# Calculated mean nearest-neighbour distance and minimum direct gap of crystals of space group P6_3/mmc

Values of mean nearest-neighbour distance and minimum direct gap are given for 13 crystals of space group P6_3/mmc. They were obtained from r2SCAN calculations run in VASP. Mean atomic masses are derived from the formulas, not from the calculations.

\begin{tabular}{lrrr}
\hline
crystal & mean nearest-neighbour distance (Å) & mean atomic mass (u) & minimum direct gap (eV) \\
\hline
SiO2 & 1.6025 & 20.03 & 6.05 \\
YAl3C3 & 2.0978 & 29.41 & 1.24 \\
GeO2 & 1.7166 & 34.88 & 3.65 \\
NaYO2 & 2.1663 & 35.97 & 2.38 \\
ZnO & 1.9767 & 40.69 & 1.49 \\
LiNbS2 & 2.5219 & 40.99 & 1.66 \\
LaAlO3 & 1.9645 & 42.78 & 4.03 \\
SnO2 & 1.9140 & 50.24 & 2.40 \\
KLaO2 & 2.4602 & 52.50 & 1.78 \\
YAgO2 & 2.1118 & 57.19 & 3.23 \\
MgSe2 & 2.4951 & 60.75 & 0.35 \\
Ba3SbN & 2.9011 & 109.55 & 1.12 \\
PbSe & 2.9830 & 143.09 & 1.47 \\
\hline
\end{tabular}

Of the crystals listed, SiO2 has the largest minimum direct gap (6.05 eV) and MgSe2 the smallest (0.35 eV). A larger mean nearest-neighbour distance mostly goes with a smaller minimum direct gap in these crystals. Counter to this, NaYO2 combines a larger mean nearest-neighbour distance than ZnO (2.1663 Å against 1.9767 Å) with a larger minimum direct gap (2.38 eV against 1.49 eV). A further exception is LiNbS2. Its mean nearest-neighbour distance of 2.5219 Å is larger than the 2.0978 Å of YAl3C3, yet its minimum direct gap of 1.66 eV is larger than the 1.24 eV of YAl3C3. For the 8 members that contain oxygen, the mean minimum direct gap is 3.13 eV. For all other members it is 1.17 eV.